### Crystals that contain silver: bulk modulus and volume per atom

This entry gives bulk modulus and volume per atom for 8 crystals that contain silver. The values come from PBEsol calculations in VASP.

| crystal | bulk modulus (GPa) | volume per atom (Å³) |
|---|---|---|
| In2AgAsSe2 (I-4m2) | 54.3 | 27.668 |
| Sr3Ag (Cu3Au type) | 16.6 | 38.058 |
| AlAg (R-3m) | 103.8 | 16.165 |
| Ga4Ag2As2Se3S (C2) | 63.8 | 23.249 |
| Co2Ag (I4/mmm) | 167.4 | 12.581 |
| Mg2NiAgSb2 (P-4m2) | 77.8 | 20.229 |
| YScAg2 (P4/mmm) | 82.0 | 21.197 |
| SrAg2As2 (P4/nmm) | 73.7 | 21.510 |

The bulk modulus mostly runs against the volume per atom. A larger volume per atom tends to mean a lower bulk modulus. Compare YScAg2 with Mg2NiAgSb2. YScAg2 has the larger volume per atom (21.197 Å³ against 20.229 Å³), but its bulk modulus is higher (82.0 GPa against 77.8 GPa). The highest bulk modulus is that of Co2Ag, at 167.4 GPa. The lowest bulk modulus is that of Sr3Ag, at 16.6 GPa.